**Band gaps of crystals that contain silicon: calculated values**

Calculations with HSEsol in the unnamed code gave the band gaps of 6 crystals that contain silicon, which the table reports. The geometries had been relaxed with LDA before the present calculations. Unlike the other columns, the mean atomic mass comes directly from the formula.

```
crystal    structure  mean atomic mass (u)  band gap (eV)
SiO2          rutile                  20.0          7.908
MgSiO3           R-3                  20.1          8.357
TiSiO4         P-6m2                  23.3          5.768
ZrSiGe2O8       Cmm2                  32.7          4.323
SiGe2SnO8       Cmm2                  35.0          3.994
HfSiGe2O8       Cmm2                  40.0          4.408
```

The mean atomic mass and the band gap tend to move in opposite directions: where the mean atomic mass is higher, the band gap is mostly smaller. The tendency does not hold for MgSiO3 compared with SiO2. Although the mean atomic mass of MgSiO3 is higher, at 20.1 u against 20.0 u, its band gap of 8.357 eV is larger than the 7.908 eV of SiO2. The mean band gap is 4.242 eV among the 3 crystals that contain germanium and 7.344 eV among the others.